### Tabulated minimum direct gap and effective electron mass of crystals of three elements

The table below lists the minimum direct gap and effective electron mass of 9 crystals of three elements, calculated with PBEsol in VASP.

```
crystal          structure  minimum direct gap (eV)  electron mass (mₑ)
CaSiO3    cubic perovskite                    4.942                0.38
LiBrO3                 R3m                    3.563                0.82
Na3SbO4              P-43n                    2.267                0.40
Sc5BN6                 R32                    2.034                0.96
Sc3GaN4                 Pm                    1.393                0.58
Mg3Ag2S4             P-43m                    1.091                0.14
ZrGe2O6               Immm                    0.915                0.24
Ga2Se2S                 Cm                    0.645                0.14
Cu7AuO4               P2/m                    0.401                1.76
```

Among these crystals, CaSiO3 has the largest minimum direct gap, at 4.942 eV, and Cu7AuO4 the smallest, at 0.401 eV. No clear trend connects the effective electron mass with the minimum direct gap among these crystals.